### Outward shift of the neighbours and maximum shift of a host atom across point defects in crystals that contain nitrogen

For 11 point defects in crystals that contain nitrogen, outward shift of the neighbours and maximum shift of a host atom were calculated with PET-MAD-S 1.6, using UPET. The results are tabulated below.

```
crystal     crystal structure                                               defect  mean outward shift of neighbours (Å)  max. shift of a host atom (Å)
YScAlN3                  P3m1                  Al-on-Sc antisite, cell of 24 atoms                                −0.081                            0.1
Nb2CN                    R-3m                          N vacancy, cell of 27 atoms                                −0.013                            0.1
Ga2PN                     R3m   Ga vacancy (next to 3 N and 1 P), cell of 27 atoms                                 0.249                            0.4
Ta2N                    P-31m            N vacancy (site 1 of 2), cell of 26 atoms                                 0.006                            0.0
Ti2NbMoN4                P3m1                  Ti-on-Mo antisite, cell of 32 atoms                                 0.017                            0.0
Ga2CuSiN4               P-6m2           N vacancy (next to 3 Cu), cell of 31 atoms                                −0.352                            0.4
Al5Ga2InN8              P-42m    Ga-on-Al antisite (site 2 of 2), cell of 32 atoms                                 0.046                            0.0
YScInN3                  P3m1                   In-on-Y antisite, cell of 24 atoms                                −0.015                            0.0
ZrTa2Nb3N6                 Cm  N vacancy (next to 3 Nb and 3 Ta), cell of 35 atoms                                −0.034                            0.1
AlGa3AsN3                P3m1            N vacancy (site 3 of 6), cell of 47 atoms                                −0.049                            0.1
Hf2CN                    R-3m                         Hf vacancy, cell of 27 atoms                                 0.110                            0.1
```

The table gives no clear connection between maximum shift of a host atom and outward shift of the neighbours. Outward shift of the neighbours is largest for the Ga vacancy in Ga2PN, at 0.249 Å, and smallest for the N vacancy in Ga2CuSiN4, at −0.352 Å.